# Computed density, effective hole mass and lattice parameter b for crystals of space group P1

We tabulate the density, effective hole mass and lattice parameter b for 7 crystals of space group P1. Every entry was calculated. The method is r2SCAN+rVV10, and the program is VASP.

```json
[
  {"crystal": "Sn3Sb6Te7Se5", "density (g/cm³)": 6.17, "hole mass (mₑ)": 0.2, "b (Å)": 7.34},
  {"crystal": "Sn8Se5S3", "density (g/cm³)": 5.68, "hole mass (mₑ)": 0.3, "b (Å)": 7.59},
  {"crystal": "Ge4Sn4Se7S", "density (g/cm³)": 5.56, "hole mass (mₑ)": 0.4, "b (Å)": 7.88},
  {"crystal": "Ge5Sn3Se8", "density (g/cm³)": 5.59, "hole mass (mₑ)": 0.4, "b (Å)": 6.00},
  {"crystal": "Ge2SeS", "density (g/cm³)": 4.75, "hole mass (mₑ)": 1.0, "b (Å)": 7.42},
  {"crystal": "W3Te4S2", "density (g/cm³)": 8.74, "hole mass (mₑ)": 1.1, "b (Å)": 5.91},
  {"crystal": "SnPb2O4", "density (g/cm³)": 8.04, "hole mass (mₑ)": 1.4, "b (Å)": 5.85}
]
```

W3Te4S2 has the highest density in the table, at 8.74 g/cm³. Ge2SeS has the lowest, at 4.75 g/cm³. Crystals with a higher density mostly have a smaller lattice parameter b. This is a tendency, not a strict rule. An exception: Sn3Sb6Te7Se5 has a density of 6.17 g/cm³, above the 5.59 g/cm³ of Ge5Sn3Se8. Its lattice parameter b, 7.34 Å, is larger than the 6.00 Å of Ge5Sn3Se8. The 3 crystals that contain germanium have a mean density of 5.30 g/cm³. The remaining crystals average 7.16 g/cm³. Sn8Se5S3 has a density of 5.68 g/cm³, and Ge5Sn3Se8 one of 5.59 g/cm³. These are nearly equal. The lattice parameter b is 7.59 Å for Sn8Se5S3 but 6.00 Å for Ge5Sn3Se8.